## Table of ionisation energy and surface energy, films that contain mercury

The table gives ionisation energy and surface energy of 9 films that contain mercury. These are calculated values, obtained with PBEsol in Quantum ESPRESSO 7.5.

```json
[
  {"crystal": "HgCdTe2(110)", "crystal structure": "Pmc2_1", "film": "11.9 Å", "ionisation energy (eV)": 5.06, "surface energy (J/m²)": 0.18},
  {"crystal": "ZnBeHgTe3(010)", "crystal structure": "Cm", "film": "8.5 Å", "ionisation energy (eV)": 5.15, "surface energy (J/m²)": 0.28},
  {"crystal": "Zn3HgS4(11-20)", "crystal structure": "P3m1", "film": "3.9 Å", "ionisation energy (eV)": 6.18, "surface energy (J/m²)": 0.30},
  {"crystal": "ZnHg4Te5(11-20)", "crystal structure": "R3m", "film": "9.1 Å", "ionisation energy (eV)": 4.96, "surface energy (J/m²)": 0.17},
  {"crystal": "Hg3SeS2(010)", "crystal structure": "Cm", "film": "19.0 Å", "ionisation energy (eV)": 5.34, "surface energy (J/m²)": 0.20},
  {"crystal": "Cu2HgI4(101)", "crystal structure": "I-42m", "film": "5.4 Å", "ionisation energy (eV)": 5.30, "surface energy (J/m²)": 0.13},
  {"crystal": "Cd3HgTe4(010)", "crystal structure": "Cm", "film": "6.9 Å", "ionisation energy (eV)": 5.38, "surface energy (J/m²)": 0.23},
  {"crystal": "ZnHgSeS(11-20)", "crystal structure": "P3m1", "film": "10.1 Å", "ionisation energy (eV)": 5.64, "surface energy (J/m²)": 0.21},
  {"crystal": "Mg2Cd2HgS5(11-20)", "crystal structure": "R3m", "film": "4.1 Å", "ionisation energy (eV)": 6.00, "surface energy (J/m²)": 0.39}
]
```

The ionisation energy ranges from 4.96 eV for ZnHg4Te5(11-20) to 6.18 eV for Zn3HgS4(11-20). The trend is positive. Crystals whose ionisation energy is higher usually show a higher surface energy.

Compare Hg3SeS2(010) and ZnBeHgTe3(010). Ionisation energy: 5.34 eV and 5.15 eV. Surface energy: 0.20 J/m² and 0.28 J/m². So Hg3SeS2(010) has the higher ionisation energy but the lower surface energy. Mean ionisation energy: 5.79 eV for the 4 crystals that contain sulfur, 5.17 eV for the rest.